# Calculated density of states near the Fermi level and maximum atomic spin moment of point defects in crystals that contain iron

Included here are 10 point defects in crystals that contain iron, each with its density of states near the Fermi level and maximum atomic spin moment. The calculations were carried out in VASP at the r2SCAN level. Structures were taken as relaxed with PBE prior to the calculations reported here.

```
crystal      crystal structure                                           defect  DOS within 0.4 eV of the Fermi level (states/eV per atom)  max. spin moment of an atom (μB)
FeNi                      R-3m                     Fe vacancy, cell of 31 atoms                                                       0.92                              2.95
Fe6PdPt                 P4/mmm                       Pb-doped, cell of 32 atoms                                                       0.88                              3.02
FeCo2Ni                   Cmmm                                           25% Al                                                       0.87                              2.92
Fe3CoNi2                P4/mmm  16.7% Ru, +1% biaxial strain in the (001) plane                                                       0.79                              3.05
Mn2FeCo3Ni6               Pmm2                                         16.7% Li                                                       0.67                              3.64
FeNiN                   P4/mmm              Fe-on-Ni antisite, cell of 24 atoms                                                       0.66                              2.79
Fe3Co2Ni                  Cmmm                     Co vacancy, cell of 23 atoms                                                       0.66                              3.10
HfFe2              cubic Laves                       Mo-doped, cell of 24 atoms                                                       0.53                              2.40
FeSn                    P6/mmm                       Al-doped, cell of 36 atoms                                                       0.48                              2.50
SrFeO3        cubic perovskite                                           25% La                                                       0.20                              3.44
```

The values of density of states near the Fermi level span from 0.20 states/eV per atom (SrFeO3 with 25% La) up to 0.92 states/eV per atom (the Fe vacancy in FeNi). There is no discernible trend connecting maximum atomic spin moment with density of states near the Fermi level in this set. Averaged over the 6 entries that contain nickel, the density of states near the Fermi level is 0.76 states/eV per atom, compared with 0.52 states/eV per atom for the rest.